Here we have 9 sheets that contain chlorine. Their ionisation energy and band gap were computed with r2SCAN+D3(BJ), using GPAW. For the structures, we relied on a prior relaxation with PBE+D3(BJ).

| crystal | form | ionisation energy (eV) | band gap (eV) |
|---|---|---|---|
| CaCl2 | turned 180°, Cl over Cl | 8.47 | 6.179 |
| Mg2ZnCl6 | single layer | 8.46 | 5.804 |
| MgZnCl4 | 2 layers | 8.28 | 5.190 |
| CaCdCl4 | 2 layers | 8.42 | 4.613 |
| ZnCdCl4 | 2 layers | 8.21 | 4.556 |
| ZnCl2 | 5 layers | 8.03 | 4.513 |
| CdCl2 | 5 layers | 8.32 | 4.172 |
| Al2PCl | single layer | 6.29 | 0.943 |
| CuCl2 | 3 layers | 7.13 | 0.711 |

There is a clear tendency in the table for a larger band gap to come with a higher ionisation energy. The tendency does not hold for ZnCdCl4 compared with CdCl2. Although the band gap of ZnCdCl4 is larger, at 4.556 eV against 4.172 eV, its ionisation energy of 8.21 eV is lower than the 8.32 eV of CdCl2. The ionisation energy runs from 6.29 eV for Al2PCl up to 8.47 eV for CaCl2.